## Crystals of two elements: densities of states near the Fermi level

The densities of states near the Fermi level given here for 6 crystals of two elements are computed values. They come from rVV10 calculations carried out with Quantum ESPRESSO 7.5. The geometries used here come from an earlier relaxation with r2SCAN. The mean atomic mass is given for reference. It is obtained from the formula, not from the calculations.

<table>
<tr><th>crystal</th><th>structure</th><th>DOS within 0.2 eV of the Fermi level (states/eV per atom)</th><th>mean atomic mass (u)</th></tr>
<tr><td>HfCu2</td><td>I4/mmm</td><td>0.48</td><td>101.9</td></tr>
<tr><td>RuBi2</td><td>Pnnm</td><td>0.25</td><td>173.0</td></tr>
<tr><td>HfAu2</td><td>I4/mmm</td><td>0.51</td><td>190.8</td></tr>
<tr><td>CdSb</td><td>P4/mmm</td><td>0.47</td><td>117.1</td></tr>
<tr><td>TaIr2</td><td>P6_422</td><td>0.93</td><td>188.5</td></tr>
<tr><td>MgSc</td><td>CsCl type</td><td>1.26</td><td>34.6</td></tr>
</table>

The density of states near the Fermi level of MgSc is the highest in this set, at 1.26 states/eV per atom. At the other end, RuBi2 has a density of states near the Fermi level of 0.25 states/eV per atom. Within this set, the mean atomic mass does not follow the density of states near the Fermi level in any evident way.